A table of ionisation energy and band gap for films with (110) faces

The table below gives the ionisation energy and band gap for 6 films with (110) faces. All numbers come from HSE06@PBE calculations run in GPAW 26.7.0. The structures used here come from an earlier relaxation with PBE.

| crystal | crystal structure | film | ionisation energy (eV) | band gap (eV) |
|---|---|---|---|---|
| LiCl(110) | rock salt | 14.6 Å | 7.8 | 6.43 |
| NbNO(110) | I4_1md | 5.6 Å | 7.2 | 3.33 |
| Mg2ZnCdO4(110) | P4mm | 8.9 Å | 6.1 | 2.46 |
| Li2Te(110) | antifluorite | 11.5 Å | 5.6 | 3.33 |
| Ga2AsP(110) | Pmc2_1 | 10.3 Å | 5.5 | 1.89 |
| SnC(110) | zinc blende | 7.2 Å, H-capped | 5.0 | 2.86 |

The highest ionisation energy in the table belongs to LiCl(110) (7.8 eV). The lowest ionisation energy belongs to SnC(110) (5.0 eV). Most crystals with a larger band gap also show a higher ionisation energy. This does not have to hold for every pair. One exception can be seen when Li2Te(110) is compared with Mg2ZnCdO4(110). Li2Te(110) has the larger band gap, 3.33 eV against 2.46 eV. But its ionisation energy is lower, 5.6 eV against 6.1 eV.